Calculated shear modulus, volume per atom and elastic constant C44 of crystals of two elements

The table below gives shear modulus, volume per atom and elastic constant C44 for 12 crystals of two elements. All values were obtained from MACE-MPA-0 calculations carried out in MACE.

```
crystal,structure,shear modulus (GPa),volume per atom (Å³),C44 (GPa)
TiAs,rock salt,71.67,16.93,43.7
RuO2,rutile,71.18,10.97,82.9
Ni5Sn,R32,61.90,12.25,52.6
V2O3,R-3c,61.60,10.65,66.6
MnPd3,Cu3Au type,56.24,15.40,82.2
Si9C,I-4m2,44.87,18.13,66.5
PtPb,NiAs type,26.59,23.04,28.7
SiSn,zinc blende,26.16,27.29,31.6
AlSb,Pa-3,22.75,27.78,22.7
TiNi,CsCl type,21.32,13.73,46.2
ZnAu,CsCl type,14.92,16.16,41.1
Li3Cd,Fm-3m,11.58,18.66,23.7
```

The shear modulus and the elastic constant C44 broadly rise together: a higher shear modulus usually goes with a higher elastic constant C44. Compared with MnPd3, TiAs has a higher shear modulus (71.67 GPa versus 56.24 GPa) but an elastic constant C44 that is lower (43.7 GPa versus 82.2 GPa), contrary to the general tendency.

PtPb and TiNi also depart from the trend. Although PtPb has the higher shear modulus of the two, 26.59 GPa compared with 21.32 GPa, its elastic constant C44 is lower, 28.7 GPa against 46.2 GPa. TiAs and RuO2 have nearly the same shear modulus, 71.67 GPa and 71.18 GPa, but clearly different elastic constants C44, 43.7 GPa and 82.9 GPa. Among these crystals, TiAs has the highest shear modulus, 71.67 GPa, and Li3Cd the lowest, 11.58 GPa.